The numbers in this table are calculated, not measured: density and minimum direct gap for 13 crystals that contain tantalum, from HSE06 runs in the unnamed plane-wave code.

```
crystal            density (g/cm³)  minimum direct gap (eV)
YTaO4 (P2/c)                  7.54                      6.2
Ba2TaBiO6 (R-3)               8.05                      3.6
LuTaO4 (Cmc2_1)               8.88                      5.5
YTaO4 (C2/c)                  7.56                      5.9
Ta2O5 (C2/c)                  8.73                      4.9
Ba2LaTaO6 (C2/m)              7.12                      5.2
TaZn2N3 (Cmc2_1)              7.71                      3.7
Ba2TaAsO6 (Fm-3m)             7.35                      3.4
LaTaO4 (Pbca)                 7.68                      4.1
Sc2TaN3O (Immm)               6.22                      1.1
Sc2TaNbO8 (P2)                5.87                      5.4
ScTaO4 (Cmc2_1)               6.33                      5.1
TaGaO4 (P2/c)                 8.22                      5.4
```

Density and minimum direct gap look unrelated in this set, at least as far as we can tell from the table. With density values of 6.22 g/cm³ and 6.33 g/cm³, Sc2TaN3O and ScTaO4 are almost level, yet their minimum direct gaps differ clearly (1.1 eV against 5.1 eV).